We calculated the minimum direct gaps of 7 crystals that contain lithium with PBE. The calculations used FLEUR. The table gives the results. We used structures relaxed with LDA. Unlike the other columns, the mean atomic mass needs no calculation. The formula gives it.

```
crystal	structure	mean atomic mass (u)	minimum direct gap (eV)
LiF	rock salt	13	9.956
LiF	wurtzite	13	8.158
LiAlO2	R-3m	16	6.961
Na3LiS4	P-3m1	26	1.355
NaLi2Sb	Heusler	40	2.086
Li2LuCl5	I4/m	46	4.929
LiLaTi4Pb2O12	I4/mmm	47	2.064
```

Crystals with a higher mean atomic mass tend to have a smaller minimum direct gap. Compare Li2LuCl5 with Na3LiS4. The mean atomic mass of Li2LuCl5 is higher, at 46 u against 26 u. But its minimum direct gap is larger, at 4.929 eV against 1.355 eV. LiF (rock salt) has the largest minimum direct gap, 9.956 eV. Na3LiS4 has the smallest minimum direct gap, 1.355 eV.